Results for crystals that contain rhodium: volume per atom, c-axis product of resistivity and mean free path and Fermi velocity

Calculations with PBEsol in VASP gave the volume per atom, c-axis product of resistivity and mean free path and Fermi velocity of the 10 crystals that contain rhodium listed here.

<table>
<tr><th>crystal</th><th>structure</th><th>volume per atom (Å³)</th><th>c-axis product of resistivity and mean free path (×10⁻¹⁶ Ω m²)</th><th>mean Fermi velocity (×10⁵ m/s)</th></tr>
<tr><td>RhW</td><td>P4/mmm</td><td>14.47</td><td>8.46</td><td>7.62</td></tr>
<tr><td>TaRhIr2</td><td>P4/mmm</td><td>14.52</td><td>12.97</td><td>6.02</td></tr>
<tr><td>NbAlRh2</td><td>P4/mmm</td><td>14.22</td><td>8.33</td><td>5.67</td></tr>
<tr><td>CdRh</td><td>NiAs type</td><td>19.48</td><td>4.23</td><td>4.94</td></tr>
<tr><td>Al2RhIr</td><td>P4/mmm</td><td>13.26</td><td>20.33</td><td>4.51</td></tr>
<tr><td>PdRh</td><td>P4/mmm</td><td>14.00</td><td>3.69</td><td>3.59</td></tr>
<tr><td>Co2RhIr</td><td>P3m1</td><td>12.32</td><td>7.19</td><td>3.52</td></tr>
<tr><td>CuRh</td><td>P3m1</td><td>12.65</td><td>8.65</td><td>3.42</td></tr>
<tr><td>NbCo2Rh</td><td>P4/mmm</td><td>12.47</td><td>8.60</td><td>3.15</td></tr>
<tr><td>NiRh2Ru</td><td>P3m1</td><td>12.81</td><td>5.59</td><td>3.09</td></tr>
</table>

RhW had the highest Fermi velocity in the table (7.62 ×10⁵ m/s), and NiRh2Ru had the lowest Fermi velocity (3.09 ×10⁵ m/s). A higher Fermi velocity generally went together with a larger volume per atom. One exception was Co2RhIr: its Fermi velocity was higher than that of NiRh2Ru (3.52 ×10⁵ m/s against 3.09 ×10⁵ m/s), yet its volume per atom was smaller (12.32 Å³ against 12.81 Å³). RhW and CdRh formed a further exception: RhW had the higher Fermi velocity of the two (7.62 ×10⁵ m/s against 4.94 ×10⁵ m/s), yet its volume per atom of 14.47 Å³ was smaller than the 19.48 Å³ of CdRh.